The following table contains mean nearest-neighbour distance and surface energy for 7 films that contain indium. The values were calculated with UPET at the PET-OMat-S+D3(BJ) level.

\begin{tabular}{lrrrr}
\hline
crystal & crystal structure & film & mean nearest-neighbour distance (Å) & surface energy (J/m²) \\
\hline
InN(10-10) & wurtzite & 9.3 Å & 2.11 & 1.489 \\
Al2InP3(11-20) & P3m1 & 8.0 Å & 2.37 & 0.970 \\
AlIn2AsP2(100) & Imm2 & 6.2 Å & 2.44 & 0.887 \\
In4AsP2N(11-20) & R3m & 6.1 Å & 2.40 & 0.722 \\
GaIn4AsP4(010) & Cm & 4.1 Å & 2.45 & 0.664 \\
GaInAs2(11-20) & R3m & 4.2 Å & 2.48 & 0.588 \\
InAs(001) & Pa-3 & 3.7 Å & 2.63 & 0.468 \\
\hline
\end{tabular}

The mean nearest-neighbour distance ranges from 2.11 Å for InN(10-10) to 2.63 Å for InAs(001). Where the mean nearest-neighbour distance is larger, the surface energy is, as a rule, lower. This tendency is not followed by AlIn2AsP2(100) and In4AsP2N(11-20). Although AlIn2AsP2(100) has the larger mean nearest-neighbour distance (2.44 Å against 2.40 Å), its surface energy is higher (0.887 J/m² against 0.722 J/m²).